Calculations with r2SCAN+D3(BJ) in the unnamed plane-wave code were carried out for 9 point defects in crystals that contain selenium. The table lists the resulting density of states near the Fermi level, distance to the site's neighbours, substitution energy and change in volume per atom.

```
crystal     crystal structure                      defect  DOS within 0.4 eV of the Fermi level (states/eV per atom)  mean distance to neighbours (Å)  substitution energy (eV)  change in volume (%)
AuSe                     C2/m  Br-doped, cell of 24 atoms                                                       0.18                            2.593                      0.30                 1.417
Nb2PdSe2S4               C2/m  Au-doped, cell of 45 atoms                                                       0.18                            2.426                      1.09                 0.527
Sb8Se3                   R-3m  Br-doped, cell of 33 atoms                                                       0.24                            3.094                     −0.01                 1.342
Ta2Sn3Se10               C2/m  In-doped, cell of 30 atoms                                                       0.26                            2.744                     −0.09                 0.158
TiSe2               CdI2 type  Mg-doped, cell of 27 atoms                                                       0.26                            2.649                      2.11                 0.073
ZrHfTe2Se2               P2/m   I-doped, cell of 24 atoms                                                       0.28                            3.007                     −0.40                 0.258
Bi3Se4                   R-3m  Br-doped, cell of 28 atoms                                                       0.40                            3.180                      0.34                 1.002
TaSe2                   P-6m2  Nb-doped, cell of 36 atoms                                                       0.64                            2.599                     −0.18                −0.026
AgSe              zinc blende  Li-doped, cell of 32 atoms                                                       0.79                            2.513                     −1.55                −0.739
```

A higher density of states near the Fermi level mostly went together with a smaller change in volume per atom. Against the tendency, Br-doped Bi3Se4 shows a higher density of states near the Fermi level than In-doped Ta2Sn3Se10 (0.40 states/eV per atom vs. 0.26 states/eV per atom), while its change in volume per atom is larger (1.002 % vs. 0.158 %). Only neutral defects were considered. The energies given assumed that atoms were exchanged with the pure elements.